## Point defects in crystals that contain gold: change in volume per atom, density of states near the Fermi level and distance to the site's neighbours

The table lists the change in volume per atom, density of states near the Fermi level and distance to the site's neighbours of 10 point defects in crystals that contain gold, calculated with PBEsol in VASP.

```
crystal,crystal structure,defect,change in volume (%),DOS within 0.4 eV of the Fermi level (states/eV per atom),mean distance to neighbours (Å)
AuSbTe2,R3m,"Co-doped, cell of 28 atoms",-1.73,0.58,2.5116
ZnAuP3,C2/m,16.7% Al,-0.24,0.27,2.6330
Cu2AuSn3,P6_3/mmc,"Sb-doped, cell of 36 atoms",0.28,0.33,2.7638
AuPt3,Cmmm,4.17% Ag,0.25,1.04,2.8090
AgAu2Pd,P2/m,25% Mg,-0.53,0.27,2.8358
Cu3Au3Sn5Bi,P3m1,16.7% Ag,-0.06,0.37,2.8485
CdAuSn2,P-3m1,"In-doped, cell of 36 atoms",0.61,0.36,3.0369
Ag3Au3Sn2,P-6m2,"Bi-doped, cell of 24 atoms",1.51,0.28,3.0396
Zr3Au,Pm-3n,"Ag-doped, cell of 32 atoms",0.23,0.98,3.0631
LaAu,Cmcm,"Y-doped, cell of 24 atoms",-1.12,0.81,3.0865
```

Of all entries, Bi-doped Ag3Au3Sn2 has the largest change in volume per atom and Co-doped AuSbTe2 the smallest: 1.51 % and -1.73 %. There is no clear relation between the distance to the site's neighbours and the change in volume per atom of these crystals. Mean change in volume per atom: 0.58 % for the 4 crystals that contain tin, -0.52 % for the rest.